This table holds the transverse speed of sound and lattice parameter c that I calculated for 10 crystals of space group P6_3mc. The calculations were done with r2SCAN in GPAW. The column with the mean atomic mass comes from the formulas, not from the calculations.

```
crystal,transverse speed of sound (km/s),c (Å),mean atomic mass (u)
KSnP,2.449,12.75,62.93
NaSnP,2.419,11.63,57.56
KSnAs,2.150,12.79,77.58
ZnHgS2,1.934,13.29,82.52
KSnSb,1.894,13.08,93.19
NaSnSb,1.843,11.85,87.82
ZnHgSe2,1.694,13.87,105.98
HgZnTe2,1.637,14.70,130.29
HgCdTe2,1.444,15.15,142.05
HgS,1.385,13.73,116.33
```

As a rule, the transverse speed of sound is lower where the mean atomic mass is higher, though not in every case. An exception is KSnP: its mean atomic mass (62.93 u) is higher than that of NaSnP (57.56 u), yet its transverse speed of sound (2.449 km/s) is higher than that of NaSnP (2.419 km/s).